# Density, volume per atom and density of states near the Fermi level of crystals that contain palladium: calculated values

I ran LAK calculations in VASP for 12 crystals that contain palladium, and the table gives their density, volume per atom and density of states near the Fermi level. The mean atomic mass column is derived from the formulas, not from the calculations.

```
crystal,structure,density (g/cm³),volume per atom (Å³),mean atomic mass (u),DOS within 0.2 eV of the Fermi level (states/eV per atom)
LiAl2Pd,Heusler,4.880,14.235,42,0.21
LiCuPd,Imma,6.133,15.967,59,0.28
MgPdSb,half-Heusler,6.428,21.743,84,0.41
MgPd,CsCl type,6.591,16.467,65,0.43
LaPd2Si2,I4/mmm,7.148,18.953,82,0.46
AlPd,CsCl type,7.497,14.774,67,0.31
CoPdSiGe,P4mm,8.010,13.789,67,0.53
LaPd3B,Pm-3m,8.676,17.952,94,0.82
LaPd5,P6/mmm,9.292,19.985,112,0.82
PdPtSi2,Pmc2_1,9.659,15.372,89,0.25
NbPd3,I4/mmm,10.445,16.381,103,0.50
Fe3Pd2Pt,P4/mmm,10.926,14.576,96,0.59
```

I split the table into the 3 crystals that contain lanthanum and the others. The mean density of states near the Fermi level is 0.70 states/eV per atom in the first group and 0.39 states/eV per atom in the second. Where the mean atomic mass is higher, the density of states near the Fermi level is mostly higher too. An exception to this is PdPtSi2. Its mean atomic mass (89 u) is higher than that of MgPd (65 u), yet its density of states near the Fermi level (0.25 states/eV per atom) is lower than the 0.43 states/eV per atom of MgPd.